Crystals that contain gold compared by density and mean nearest-neighbour distance

GPAW 26.7.0 calculations at the PBE+D3 level gave the density and mean nearest-neighbour distance of the 8 crystals that contain gold listed here. No calculation enters the mean atomic mass, which follows from the formula.

| crystal | density (g/cm³) | mean atomic mass (u) | mean nearest-neighbour distance (Å) |
|---|---|---|---|
| AuTe2I (Pmma) | 7.710 | 144.8 | 2.899 |
| AuSn (R-3m) | 11.661 | 157.8 | 2.848 |
| InAgAu3 (P3m1) | 13.254 | 162.7 | 2.729 |
| AuBr (zinc blende) | 7.866 | 138.4 | 2.667 |
| AuI (P4_2/ncm) | 8.314 | 161.9 | 2.658 |
| AuBr (P4_2/ncm) | 8.342 | 138.4 | 2.501 |
| Au2SeO2 (I4/mmm) | 11.317 | 101.0 | 2.392 |
| InAuO (Cmme) | 8.578 | 109.3 | 2.158 |

The mean nearest-neighbour distance tends to be larger where the mean atomic mass is higher. InAgAu3 runs against this: its mean atomic mass is higher than that of AuTe2I (162.7 u against 144.8 u), but its mean nearest-neighbour distance is smaller (2.729 Å against 2.899 Å). The largest mean nearest-neighbour distance belongs to AuTe2I, the smallest to InAuO.